# Computed surface energy and density of states near the Fermi level for films with (100) faces

The surface energy and density of states near the Fermi level in this table rest on calculations with PBE in VASP 6.6.1 and cover 9 films with (100) faces.

```
crystal          crystal structure    film  surface energy (J/m²)  DOS within 0.2 eV of the Fermi level (states/eV per atom)
ZrVSi(100)                  P4/nmm   5.5 Å                   2.45                                                        1.1
Zr2InNi2(100)               P4/mbm   7.2 Å                   1.85                                                        1.0
ZrHfGe2(100)                  Pmmn   4.0 Å                   1.57                                                        1.0
HfTiSi2Ge2(100)                 C2   6.6 Å                   1.54                                                        0.6
CoPd(100)                     C2/m   8.7 Å                   1.53                                                        1.3
TaWO4(100)                 P-42_1m   9.9 Å                   1.11                                                        0.2
Ti2SiGe(100)                  C2/m   4.4 Å                   0.92                                                        0.5
TiNbO4(100)                   Cmmm  10.0 Å                   0.77                                                        0.5
Mg4ZnPd(100)                  C2/m  10.1 Å                   0.70                                                        0.3
```

- At 2.45 J/m², the surface energy of ZrVSi(100) is the highest in the table. The lowest surface energy belongs to Mg4ZnPd(100), with 0.70 J/m².
- Crystals with a higher density of states near the Fermi level tend to have a higher surface energy as well, though not in every case.
- CoPd(100) runs against this trend. Its density of states near the Fermi level is higher than that of Zr2InNi2(100) (1.3 states/eV per atom against 1.0 states/eV per atom), yet its surface energy is lower (1.53 J/m² against 1.85 J/m²).
- TiNbO4(100) and TaWO4(100) also break the tendency. The density of states near the Fermi level of TiNbO4(100) is higher (0.5 states/eV per atom against 0.2 states/eV per atom), but its surface energy is lower, at 0.77 J/m² against 1.11 J/m².
- Averaged over the 3 crystals that contain zirconium, the surface energy is 1.96 J/m². The remaining crystals average 1.09 J/m².